Progress table: Young's modulus, minimum optical phonon frequency and mean nearest-neighbour distance of crystals that contain europium

So far I have finished 9 crystals that contain europium. The table shows their Young's modulus, minimum optical phonon frequency and mean nearest-neighbour distance, all calculated with PET-OMat-S in UPET 0.3.1.

```
crystal    structure  Young's modulus (GPa)  min. optical phonon at Γ (cm⁻¹)  mean nearest-neighbour distance (Å)
EuMnSb2       I4/mmm                  50.08                           −31.88                               2.9958
Eu2AlPd2        Fdd2                  62.15                            59.60                               2.7913
Ba2EuSi6       P-3m1                  75.81                            62.98                               2.6948
KEuCu5Pd5       Cmm2                 110.31                            43.11                               2.6326
EuGaNi2Si       I4mm                  86.66                           101.32                               2.4909
BaEuNi4P4       C2/m                  77.49                            53.89                               2.4274
EuMnO2          R-3m                 112.35                            93.27                               2.3703
EuSiN2          P3m1                 168.69                           157.18                               1.8914
EuB6           Pm-3m                 217.76                            72.95                               1.8682
```

Broadly, a crystal with a higher Young's modulus has a smaller mean nearest-neighbour distance in these results. I note an exception in KEuCu5Pd5 compared with BaEuNi4P4: its Young's modulus is higher (110.31 GPa versus 77.49 GPa), while its mean nearest-neighbour distance is larger (2.6326 Å versus 2.4274 Å). The Young's modulus ranges from 50.08 GPa for EuMnSb2 to 217.76 GPa for EuB6. Where a frequency in the phonon table is negative, it is really an imaginary frequency, and I read it as a sign that the structure is not stable in this form.